The table below lists the density and volume per atom of 7 crystals of space group P2/m, as calculated with PBEsol in VASP. The mean atomic mass in the table is not a result of the calculations but follows from the formula.

```json
[
  {"crystal": "InSe", "mean atomic mass (u)": 96.90, "density (g/cm³)": 6.2, "volume per atom (Å³)": 25.8},
  {"crystal": "P", "mean atomic mass (u)": 30.97, "density (g/cm³)": 3.6, "volume per atom (Å³)": 14.2},
  {"crystal": "MgGaF5", "mean atomic mass (u)": 27.00, "density (g/cm³)": 3.8, "volume per atom (Å³)": 11.9},
  {"crystal": "ZrTiSe4", "mean atomic mass (u)": 75.83, "density (g/cm³)": 5.5, "volume per atom (Å³)": 23.1},
  {"crystal": "Bi", "mean atomic mass (u)": 208.98, "density (g/cm³)": 10.4, "volume per atom (Å³)": 33.3},
  {"crystal": "HfSi2N4", "mean atomic mass (u)": 41.53, "density (g/cm³)": 7.1, "volume per atom (Å³)": 9.8},
  {"crystal": "GeSb2Te4", "mean atomic mass (u)": 118.08, "density (g/cm³)": 6.4, "volume per atom (Å³)": 30.5}
]
```

A higher mean atomic mass tends to go with a larger volume per atom in this table. An exception is found in HfSi2N4 and P: HfSi2N4 has the higher mean atomic mass of the two (41.53 u against 30.97 u), yet its volume per atom is smaller than that of P (9.8 Å³ against 14.2 Å³). In this set, the volume per atom is largest for Bi and smallest for HfSi2N4, with values of 33.3 Å³ and 9.8 Å³.